The table below gives the mean nearest-neighbour distance and maximum zone-centre phonon frequency without LO shift for 6 crystals of space group P-43m. All numbers come from SG4 calculations run in VASP 6.6.1.

| crystal | mean nearest-neighbour distance (Å) | max. phonon at Γ, no LO shift (cm⁻¹) |
|---|---|---|
| Hg3PbTe4 | 2.8740 | 120.83 |
| ZnHg3Te4 | 2.7114 | 166.68 |
| Ga3InSb4 | 2.6744 | 208.98 |
| MgHg3Te4 | 2.8013 | 243.23 |
| Ga3InAs4 | 2.4792 | 251.60 |
| Ga3InP4 | 2.3819 | 357.19 |

Of all crystals in the table, Hg3PbTe4 has the largest mean nearest-neighbour distance, at 2.8740 Å. Ga3InP4 has the smallest mean nearest-neighbour distance, at 2.3819 Å. In most cases, a higher maximum zone-centre phonon frequency without LO shift goes with a smaller mean nearest-neighbour distance. One exception can be seen when MgHg3Te4 is compared with ZnHg3Te4. MgHg3Te4 has the higher maximum zone-centre phonon frequency without LO shift, 243.23 cm⁻¹ against 166.68 cm⁻¹. But its mean nearest-neighbour distance is larger, 2.8013 Å against 2.7114 Å. The crystals Ga3InP4 2.3819 Å, Ga3InAs4 2.4792 Å, Ga3InSb4 2.6744 Å differ in only one element. This element moves down the group, and the mean nearest-neighbour distance increases each time.